# A table of calculated density and volume per atom for crystals of space group P4/mmm that contain oxygen

We calculated the density and volume per atom of 6 crystals of space group P4/mmm that contain oxygen with CHGNet 0.3.0+D3(BJ), using the chgnet package, and collected the results in the table below. The mean atomic mass was not a result of the calculations but followed from the chemical formula.

| crystal | mean atomic mass (u) | density (g/cm³) | volume per atom (Å³) |
|---|---|---|---|
| Ba2TiSnO6 | 53.72 | 6.5 | 13.7 |
| Sr2HfTiO6 | 49.76 | 6.3 | 13.0 |
| Sr2TiSnO6 | 43.78 | 5.7 | 12.9 |
| Sr2NbAlO6 | 39.11 | 5.3 | 12.3 |
| BaCaTi2O6 | 36.91 | 5.0 | 12.2 |
| Ca2TiSnO6 | 34.27 | 4.6 | 12.4 |

The data showed a general tendency for the volume per atom to be larger where the density was higher. One deviation concerned Sr2NbAlO6 and Ca2TiSnO6. Although Sr2NbAlO6 had the higher density, with 5.3 g/cm³ against 4.6 g/cm³, its volume per atom (12.3 Å³) was smaller than that of Ca2TiSnO6 (12.4 Å³). The density of each crystal equals its mean atomic mass over its volume per atom. For masses in u and volumes in Å³, a factor of 1.6605 converts the result to g/cm³. The mean volume per atom was 13.0 Å³ among the 3 crystals that contain tin and 12.5 Å³ among the others.